I've put the minimum direct gap and ionisation energy of 15 films that contain potassium into the table below. The figures come from r2SCAN calculations run in the unnamed plane-wave code.

| crystal | crystal structure | film | minimum direct gap (eV) | ionisation energy (eV) |
|---|---|---|---|---|
| KClO3(010) | P2_1/m | 16.8 Å | 5.682 | 6.94 |
| KNaY2F8(11-20) | – | 8 Å, Na at the surface | 7.354 | 8.27 |
| KNa2AsO4(100) | I-42m | 14.3 Å | 3.902 | 6.55 |
| KAg2AsO4(100) | I-42m | 11.8 Å | 1.000 | 5.47 |
| K2O(110) | antifluorite | 4.5 Å | 1.239 | 2.27 |
| K4ZnP2(11-20) | R-3m | 13.9 Å | 0.805 | 2.81 |
| KCaCO3F(11-20) | P-6m2 | 10.3 Å | 4.710 | 6.00 |
| K2ZnCdBi2(11-20) | P-6m2 | 4.8 Å | 1.289 | 3.68 |
| K2Na3Cl5(100) | I4/mmm | 4.2 Å | 5.335 | 6.55 |
| Rb2K3Cl5(110) | – | 11 Å, Rb at the surface | 5.055 | 5.80 |
| KBiS2(10-10) | R-3m | 7.2 Å | 0.322 | 4.51 |
| KAgSb2S4(100) | C2 | 13.6 Å | 1.781 | 5.04 |
| K2SiF6(110) | Fm-3m | 5.7 Å | 7.907 | 8.71 |
| Cs3K2AgSb2(11-20) | R-3m | 9.3 Å | 0.557 | 2.56 |
| K2SeBr2O5(11-20) | – | 12 Å, Se at the surface | 2.687 | 6.11 |

K2SiF6(110) has the largest minimum direct gap in the table, at 7.907 eV, and KBiS2(10-10) the smallest, at 0.322 eV. If you compare two crystals, the one with the higher ionisation energy usually has the larger minimum direct gap as well. The trend breaks down for KBiS2(10-10) and K2O(110). Although KBiS2(10-10) has the higher ionisation energy of the two (4.51 eV and 2.27 eV), its minimum direct gap is smaller than that of K2O(110) (0.322 eV and 1.239 eV). Split the table into the 3 crystals that contain fluorine and the rest, and the mean minimum direct gap is 6.657 eV in the first group and 2.471 eV in the second.